The following table gives the volume per atom and band gap for 8 crystals of space group P6_3mc. The values are results of optB88-vdW calculations run in CP2K. Mean atomic masses are also listed. They follow from the formula of each crystal rather than from the calculations.

| crystal | mean atomic mass (u) | volume per atom (Å³) | band gap (eV) |
|---|---|---|---|
| VAlC2 | 25.5 | 11.82 | 0.68 |
| Si2GeC | 35.2 | 15.70 | 0.00 |
| Al2SeS | 41.2 | 23.72 | 1.30 |
| MoN | 55.0 | 10.20 | 0.00 |
| TaAlC2 | 58.0 | 13.15 | 0.94 |
| SnC | 65.4 | 16.80 | 1.21 |
| HfS2 | 80.9 | 22.55 | 1.16 |
| MoTeS | 85.2 | 22.12 | 0.45 |

The data suggest that band gap and volume per atom are linked, in the sense that a larger volume per atom is mostly found together with a larger band gap. A counterexample is provided by VAlC2 and Si2GeC. The former has the larger band gap, 0.68 eV as opposed to 0.00 eV, but the smaller volume per atom, 11.82 Å³ as opposed to 15.70 Å³. Another case of this kind concerns TaAlC2 and MoTeS. The band gap of TaAlC2, at 0.94 eV, is larger than the 0.45 eV found for MoTeS. Nevertheless, its volume per atom is smaller, with 13.15 Å³ compared with 22.12 Å³.